### Crystals of space group P6_3mc: minimum direct gaps

Calculations with LDA in CP2K give the minimum direct gaps for the 6 crystals of space group P6_3mc in the table below. The crystal structures used here had been relaxed beforehand with PBE+D3(BJ). Note the difference in origin: the mean atomic mass follows from the formula, while the other values were calculated.

<table>
<tr><th>crystal</th><th>minimum direct gap (eV)</th><th>mean atomic mass (u)</th></tr>
<tr><td>GaInSe2</td><td>0.2</td><td>85.62</td></tr>
<tr><td>GaSe</td><td>0.5</td><td>74.35</td></tr>
<tr><td>In2SeS</td><td>0.3</td><td>85.17</td></tr>
<tr><td>MoSeS</td><td>1.6</td><td>68.99</td></tr>
<tr><td>SnS2</td><td>1.3</td><td>60.94</td></tr>
<tr><td>GaInS2</td><td>0.7</td><td>62.17</td></tr>
</table>

In most of the table, the minimum direct gap falls as the mean atomic mass rises, so that a higher mean atomic mass tends to come with a smaller minimum direct gap. MoSeS and SnS2 go against the tendency. Although the mean atomic mass of MoSeS is higher (68.99 u versus 60.94 u), its minimum direct gap is larger than that of SnS2 (1.6 eV versus 1.3 eV). The 3 crystals that contain indium have a mean minimum direct gap of 0.4 eV, the others one of 1.1 eV.